### The maximum atomic spin moment and maximum gap near the Fermi level of point defects in crystals that contain hydrogen

Here we turn to 6 point defects in crystals that contain hydrogen. Their maximum atomic spin moment and maximum gap near the Fermi level, as calculated with MS2 in VASP, are listed in the table that follows. The crystal structures used here had been relaxed beforehand with PBEsol.

| crystal | crystal structure | defect | max. spin moment of an atom (μB) | max. gap near the Fermi level (eV) |
|---|---|---|---|---|
| KHF2 | I4/mcm | K vacancy, cell of 31 atoms | 0.07 | 7.7 |
| Cs3HF2 | Immm | Cs vacancy (site 2 of 2), cell of 29 atoms | 0.09 | 3.9 |
| KB3H3 | Fm-3m | Sr-doped, cell of 56 atoms | 0.13 | 4.6 |
| CaH2CClO3 | C2/m | Li interstitial, cell of 33 atoms | 0.17 | 3.2 |
| K2MgH4 | I4/mmm | 5% O, +3.6% biaxial strain in the (001) plane | 0.40 | 4.1 |
| CsPH2O4 | P2_1/m | H vacancy (1-fold site), cell of 31 atoms | 0.53 | 4.7 |

In the table, the H vacancy in CsPH2O4 has the largest maximum atomic spin moment and the K vacancy in KHF2 the smallest, with values of 0.53 μB and 0.07 μB respectively. Within this set of crystals, the maximum atomic spin moment and the maximum gap near the Fermi level vary without any clear connection between them.